# Data set of crystals that contain silver: mean nearest-neighbour distance, density and formation energy

The table below gives mean nearest-neighbour distance, density and formation energy for 9 crystals that contain silver, calculated with PET-OMat-S using UPET 0.3.1. Unlike the other columns, the mean atomic mass does not come from the calculations but from the formula of each crystal.

| crystal | structure | mean atomic mass (u) | mean nearest-neighbour distance (Å) | density (g/cm³) | formation energy (eV/atom) |
|---|---|---|---|---|---|
| NiCu4Ag | Cm | 70.12 | 2.55 | 9.3 | 0.08 |
| AgW3 | Immm | 164.85 | 2.70 | 16.6 | 0.56 |
| AgSe | zinc blende | 93.42 | 2.58 | 5.8 | 0.08 |
| AlAgTe2 | Pm | 97.51 | 2.74 | 5.7 | -0.04 |
| In2Cu3Ag3 | Pmm2 | 92.99 | 2.78 | 9.3 | 0.04 |
| AlCu2Ag | P-3m1 | 65.49 | 2.62 | 7.6 | -0.02 |
| In2Ag2IBr2Cl | P4mm | 95.94 | 2.90 | 4.2 | -0.58 |
| MgAg2 | P6_3/mmc | 80.02 | 2.86 | 6.7 | -0.09 |
| Ag3Pd3Sn2 | Pmm2 | 110.04 | 2.85 | 10.3 | -0.26 |

Across the table, a higher formation energy tends to go with a smaller mean nearest-neighbour distance. AgW3 and NiCu4Ag are an example where the tendency fails: the formation energy of AgW3 is higher (0.56 eV/atom against 0.08 eV/atom), and still its mean nearest-neighbour distance, 2.70 Å, is larger than the 2.55 Å found for NiCu4Ag. The highest formation energy here is that of AgW3, 0.56 eV/atom, and the lowest is that of In2Ag2IBr2Cl, -0.58 eV/atom.